# Summary of calculated band gaps in crystals that contain oxygen

For 10 crystals that contain oxygen, the table gives the band gaps. These are calculated values, obtained with PBEsol+D3(BJ) in SIESTA. Structure relaxation had been done separately, with PBE. Unlike the other columns, the mean atomic mass is taken from the formula rather than calculated. PBEsol+D3(BJ) tends to underestimate band gaps compared with measurements.

<table>
<tr><th>crystal</th><th>mean atomic mass (u)</th><th>band gap (eV)</th></tr>
<tr><td>AlGaO3 (R3c)</td><td>29</td><td>3.522</td></tr>
<tr><td>MgPbO2 (P4/nmm)</td><td>66</td><td>1.736</td></tr>
<tr><td>Al2O3 (Pna2_1)</td><td>20</td><td>4.674</td></tr>
<tr><td>Zn3SiO5 (P4/nmm)</td><td>34</td><td>1.816</td></tr>
<tr><td>MgBe3O4 (Cm)</td><td>14</td><td>5.302</td></tr>
<tr><td>GaInO3 (Cm)</td><td>47</td><td>0.918</td></tr>
<tr><td>Zn3GeO4 (R3m)</td><td>42</td><td>0.179</td></tr>
<tr><td>Cd3SiO5 (P4/nmm)</td><td>49</td><td>0.863</td></tr>
<tr><td>CsKH4SO5 (Cm)</td><td>24</td><td>3.702</td></tr>
<tr><td>LiAlO2 (R-3m)</td><td>16</td><td>6.006</td></tr>
</table>

Of all the crystals listed, LiAlO2 has the largest band gap (6.006 eV) and Zn3GeO4 the smallest (0.179 eV). As a rule, the mean atomic mass is lower where the band gap is larger, with some exceptions.

The trend does not hold for MgPbO2 and Zn3GeO4. With 1.736 eV against 0.179 eV, MgPbO2 has the larger band gap, and still its mean atomic mass, at 66 u, is higher than that of Zn3GeO4, at 42 u. Crystals that contain aluminium, 3 in this table, average 4.734 eV in band gap, while the others average 2.074 eV.